The table lists the defect formation energy and density of states near the Fermi level of 16 oxygen interstitials. All values were calculated with PBE in VASP.

| crystal | crystal structure | defect | defect formation energy (eV) | DOS within 0.4 eV of the Fermi level (states/eV per atom) |
|---|---|---|---|---|
| NbN | WC type | O interstitial, cell of 37 atoms | 0.43 | 0.11 |
| HfC | I4/mmm | O interstitial, −0.8% biaxial strain in the (001) plane, cell of 33 atoms | 1.22 | 0.14 |
| HfWN2 | P-6m2 | O interstitial, cell of 37 atoms | 2.28 | 0.17 |
| WSi2 | I4/mmm | O interstitial, cell of 28 atoms | 2.02 | 0.20 |
| Zr4C3N | R-3m | O interstitial, cell of 33 atoms | 0.89 | 0.20 |
| Co3NiSi8 | I4/mmm | O interstitial, cell of 25 atoms | -0.63 | 0.24 |
| NbW2Si6 | C2/m | O interstitial, cell of 28 atoms | 0.43 | 0.25 |
| WB2 | P6_3/mmc | O interstitial, cell of 49 atoms | 2.03 | 0.27 |
| NaAg2 | cubic Laves | O interstitial, cell of 25 atoms | -0.81 | 0.28 |
| NbC | NiAs type | O interstitial, cell of 37 atoms | 1.13 | 0.40 |
| CuS2 | Pa-3 | O interstitial, cell of 25 atoms | -0.10 | 0.46 |
| HfTiB2 | P2_1/m | O interstitial, cell of 33 atoms | -3.02 | 0.47 |
| MnZn3 | Cu3Au type | O interstitial, cell of 33 atoms | -1.22 | 0.50 |
| WN | wurtzite | O interstitial, cell of 37 atoms | -0.99 | 0.55 |
| NbRu3 | Cu3Au type | O interstitial, cell of 33 atoms | -1.22 | 0.99 |
| Ta | bcc | O interstitial, cell of 33 atoms | -3.50 | 1.14 |

Of the crystals listed, the O interstitial in HfWN2 has the highest defect formation energy, at 2.28 eV. The lowest defect formation energy belongs to the O interstitial in Ta, at -3.50 eV. The data show a tendency for the defect formation energy and the density of states near the Fermi level to move in opposite directions. A crystal with a higher defect formation energy mostly has a lower density of states near the Fermi level. One exception concerns the O interstitial in WB2 and the O interstitial in NbN. Of the two, the O interstitial in WB2 has the higher defect formation energy, at 2.03 eV compared with 0.43 eV. Its density of states near the Fermi level of 0.27 states/eV per atom is nevertheless higher than the 0.11 states/eV per atom found for the O interstitial in NbN. A further exception is the O interstitial in NbC, which has a higher defect formation energy than the O interstitial in Co3NiSi8 (1.13 eV against -0.63 eV). Its density of states near the Fermi level, however, is higher, at 0.40 states/eV per atom against 0.24 states/eV per atom. Averaged over the 5 crystals that contain tungsten, the defect formation energy is 1.15 eV. For the rest of the table the mean is -0.62 eV.

Only neutral defects are treated. The reference for the exchanged atoms is the pure elements.